Calculated minimum direct gap, density and mean nearest-neighbour distance of crystals of space group P4/mmm

The minimum direct gap, density and mean nearest-neighbour distance in this table belong to 12 crystals of space group P4/mmm and result from calculations with PBE in VASP.

```
crystal      minimum direct gap (eV)  density (g/cm³)  mean nearest-neighbour distance (Å)
BaZrAl2O6                      2.128              5.9                               2.0147
Mg6ZnCdO8                      2.854              4.5                               2.1211
SrZnSn2O6                      1.001              6.0                               2.1924
LaHf2CuO6                      1.202              8.0                               2.2023
SrSn2PbO6                      1.871              7.5                               2.2268
Ba2Hf3PbO9                     3.456              8.8                               2.2604
Ba4Zr3SnO12                    2.763              6.3                               2.2736
CaHfSO2                        2.817              5.5                               2.3151
LiInF2                         0.766              3.9                               2.4973
CaZr2SnS6                      0.686              3.6                               2.6947
NaSnIBr2                       0.224              3.4                               3.1859
K2SnPbI6                       0.817              3.8                               3.3985
```

As the density rises, the minimum direct gap tends to rise too. LaHf2CuO6 does not fit this tendency: its density is higher than that of Mg6ZnCdO8 (8.0 g/cm³ against 4.5 g/cm³), yet its minimum direct gap is smaller, 1.202 eV against 2.854 eV.